**Calculated energy above the bulk, layer spacing and mean nearest-neighbour distance of sheets that contain zirconium**

Calculated values of energy above the bulk, layer spacing and mean nearest-neighbour distance are given below for 6 sheets that contain zirconium. All calculations used PBE+D3(BJ) and were run in VASP.

| crystal | form | energy above the bulk (J/m²) | layer spacing (Å) | mean nearest-neighbour distance (Å) |
|---|---|---|---|---|
| BaZrTe6 | 2 layers | 0.55 | 13.064 | 3.0934 |
| Zr2HfSnTe8 | 2 layers | 0.51 | 6.598 | 2.8783 |
| ZrHf3Se8 | 2 layers | 0.46 | 6.091 | 2.6693 |
| ZrPtTeSe3 | 2 layers | 0.46 | 6.221 | 2.5862 |
| ZrS2 | 4 layers | 0.43 | 5.725 | 2.5581 |
| ZrHfSeS5 | 2 layers | 0.40 | 9.060 | 2.3810 |

Of the crystals listed, BaZrTe6 has the largest mean nearest-neighbour distance (3.0934 Å) and ZrHfSeS5 the smallest (2.3810 Å). On the whole, crystals with a higher energy above the bulk also have a larger mean nearest-neighbour distance.